## Crystals of space group Amm2 that contain oxygen compared by maximum zone-centre phonon frequency without LO shift and mean nearest-neighbour distance

This table gives calculated values of the maximum zone-centre phonon frequency without LO shift and mean nearest-neighbour distance for 14 crystals of space group Amm2 that contain oxygen, obtained with PET-MAD-S 1.6 in UPET. The mean atomic masses are determined by the formulas, not by the calculations.

```
crystal     max. phonon at Γ, no LO shift (cm⁻¹)  mean nearest-neighbour distance (Å)  mean atomic mass (u)
PbZrO3                                    557.07                                 2.10                    69
VInPb2O6                                  840.68                                 1.96                    68
IrWO5                                     913.10                                 1.88                    65
ScVPb2O6                                  825.30                                 1.95                    61
Ta2NbBiO10                                982.23                                 1.89                    59
Ta3NbO10                                  998.66                                 1.87                    57
Ta3VO10                                  1021.46                                 1.82                    54
Ta2NbSbO10                               1032.79                                 1.87                    53
IrMoO5                                    876.78                                 1.88                    53
W3MoO12                                  1020.69                                 1.81                    52
Ta2NbAsO10                               1025.42                                 1.81                    49
Ta2NbVO10                                1014.44                                 1.81                    48
Ta2NbPO10                                1071.06                                 1.76                    46
TiWO5                                     872.14                                 1.87                    45
```

In most of the table, where the mean nearest-neighbour distance is larger, the maximum zone-centre phonon frequency without LO shift is lower. The tendency does not hold for Ta2NbSbO10 and Ta2NbVO10. The mean nearest-neighbour distance of Ta2NbSbO10, 1.87 Å, is larger than that of Ta2NbVO10, 1.81 Å, but its maximum zone-centre phonon frequency without LO shift, 1032.79 cm⁻¹, is higher than the 1014.44 cm⁻¹ of Ta2NbVO10. Of the crystals listed, Ta2NbPO10 has the highest maximum zone-centre phonon frequency without LO shift, 1071.06 cm⁻¹, and PbZrO3 has the lowest, 557.07 cm⁻¹. Averaged over the 3 crystals that contain lead, the maximum zone-centre phonon frequency without LO shift is 741.02 cm⁻¹, compared with 984.43 cm⁻¹ for the rest.